Using CP2K, the formation energy, density of states near the Fermi level and minimum optical phonon frequency of the 7 crystals that contain boron collected in this table were computed with LDA.

| crystal | structure | formation energy (eV/atom) | DOS within 0.2 eV of the Fermi level (states/eV per atom) | min. optical phonon at Γ (cm⁻¹) |
|---|---|---|---|---|
| InBSbAs | Pmm2 | 0.3032 | 0.46 | 44.2 |
| ZrAlB4 | Pmmm | -0.5056 | 0.15 | 157.3 |
| InBSb2 | P3m1 | 0.4462 | 0.23 | 33.6 |
| Ni6BAs2 | P-62m | -0.3332 | 0.25 | 144.3 |
| YB6 | Pm-3m | -0.4103 | 0.12 | 109.5 |
| InBP2 | P3m1 | 0.1363 | 0.14 | 76.9 |
| BP | Fmm2 | 0.0174 | 0.03 | 266.3 |

Crystals with a higher minimum optical phonon frequency tend to have a lower formation energy. Compared with YB6, BP has a higher minimum optical phonon frequency (266.3 cm⁻¹ vs. 109.5 cm⁻¹) and still a higher formation energy (0.0174 eV/atom vs. -0.4103 eV/atom), contrary to the trend. With 0.4462 eV/atom, InBSb2 shows the highest formation energy in the table, while the lowest formation energy, -0.5056 eV/atom, belongs to ZrAlB4.